# Calculated volume per atom, density and formation energy: crystals of space group Imm2 that contain silicon

The table below lists the volume per atom, density and formation energy of 16 crystals of space group Imm2 that contain silicon, calculated with PBEsol in VASP 6.6.1. The mean atomic mass in the table is not a result of the calculations. It follows directly from the chemical formula.

<table>
<tr><th>crystal</th><th>volume per atom (Å³)</th><th>mean atomic mass (u)</th><th>density (g/cm³)</th><th>formation energy (eV/atom)</th></tr>
<tr><td>Ba2Si3Ge</td><td>25.45</td><td>71.9</td><td>4.693</td><td>-0.421</td></tr>
<tr><td>Si9Sn5</td><td>24.57</td><td>60.5</td><td>4.085</td><td>0.132</td></tr>
<tr><td>Si2GeSnSe8</td><td>23.23</td><td>73.3</td><td>5.237</td><td>-0.062</td></tr>
<tr><td>Si9Sn</td><td>21.24</td><td>37.1</td><td>2.904</td><td>0.047</td></tr>
<tr><td>Nb2SiS</td><td>15.78</td><td>61.5</td><td>6.470</td><td>-0.826</td></tr>
<tr><td>ZrHfNb2Si8</td><td>15.37</td><td>56.7</td><td>6.122</td><td>-0.593</td></tr>
<tr><td>HfTiNb2Si8</td><td>14.79</td><td>53.1</td><td>5.957</td><td>-0.571</td></tr>
<tr><td>Ta3Nb2Si3C2</td><td>14.31</td><td>83.7</td><td>9.710</td><td>-0.209</td></tr>
<tr><td>Co2Ni2PdSi10</td><td>13.26</td><td>41.5</td><td>5.197</td><td>-0.492</td></tr>
<tr><td>Si3GeC2</td><td>13.03</td><td>30.2</td><td>3.841</td><td>0.092</td></tr>
<tr><td>BaSi6N8</td><td>11.98</td><td>27.9</td><td>3.860</td><td>-1.287</td></tr>
<tr><td>SrSi6N8</td><td>11.77</td><td>24.5</td><td>3.463</td><td>-1.265</td></tr>
<tr><td>CaSi6N8</td><td>11.75</td><td>21.4</td><td>3.021</td><td>-1.230</td></tr>
<tr><td>ZrHf2SiO8</td><td>11.26</td><td>50.4</td><td>7.424</td><td>-3.290</td></tr>
<tr><td>Mo3SiO4</td><td>10.87</td><td>47.5</td><td>7.252</td><td>-1.071</td></tr>
<tr><td>HfSiGeSnO8</td><td>10.44</td><td>43.8</td><td>6.971</td><td>-2.394</td></tr>
</table>

In most cases, the crystals whose formation energy is higher are also those whose volume per atom is larger. Si3GeC2 and Nb2SiS go against this tendency. The formation energy is 0.092 eV/atom for Si3GeC2 and -0.826 eV/atom for Nb2SiS, so it is higher for Si3GeC2, but the volume per atom of Si3GeC2 is smaller: 13.03 Å³ compared with 15.78 Å³. On average, the volume per atom is 10.86 Å³ for the 3 crystals that contain oxygen. For the remaining crystals it is 16.66 Å³. Look at the series CaSi6N8 11.75 Å³, SrSi6N8 11.77 Å³, BaSi6N8 11.98 Å³. One element goes down its group from left to right, and the volume per atom increases every time. Of all crystals in the table, Ba2Si3Ge has the largest volume per atom (25.45 Å³), and HfSiGeSnO8 has the smallest volume per atom (10.44 Å³). Keep in mind that these results do not show whether every crystal here can actually be made, and some are known only from calculations.